## Table of work function, mean nearest-neighbour distance and surface energy for films with (0001) faces

Using PBE in GPAW, we calculate the work function, mean nearest-neighbour distance and surface energy for each of 13 films with (0001) faces. The table shows the values.

| crystal | crystal structure | film | work function (eV) | mean nearest-neighbour distance (Å) | surface energy (J/m²) |
|---|---|---|---|---|---|
| Re(0001) | P6_3/mmc | 11.2 Å | 5.07 | 2.6877 | 2.750 |
| Ru(0001) | hcp | 17.0 Å | 4.97 | 2.6260 | 2.601 |
| TaSi2(0001) | P6_422 | 8.8 Å | 4.22 | 2.6022 | 2.335 |
| Ir(0001) | hcp | 20.0 Å | 5.56 | 2.7129 | 2.200 |
| Ti(0001) | hcp | 4.6 Å | 4.23 | 2.6667 | 1.857 |
| Sn3N4(0001) | P6_3/m | 5.2 Å | 5.68 | 2.0238 | 1.559 |
| Cu(0001) | hcp | 12.6 Å | 4.75 | 2.5666 | 1.280 |
| Lu(0001) | hcp | 16.4 Å | 3.37 | 3.3843 | 1.169 |
| LiAg2(0001) | P-3m1 | 6.8 Å | 4.19 | 2.7369 | 0.569 |
| Te(0001) | P3_121 | 7.9 Å | 4.61 | 2.7164 | 0.531 |
| WPb2(0001) | P6_222 | 12.7 Å | 4.13 | 2.8914 | 0.410 |
| Zn(0001) | hcp | 7.4 Å | 4.34 | 2.6563 | 0.354 |
| In3Cd(0001) | P6_3/mmc | 5.4 Å | 3.97 | 3.2929 | 0.309 |

Of all entries, Sn3N4(0001) shows the largest work function (5.68 eV) and Lu(0001) the smallest work function (3.37 eV). As a tendency, the table pairs a larger work function with a smaller mean nearest-neighbour distance. Ir(0001) and TaSi2(0001) go against this tendency: Ir(0001) has the larger work function (5.56 eV against 4.22 eV), yet its mean nearest-neighbour distance is larger, 2.7129 Å against 2.6022 Å.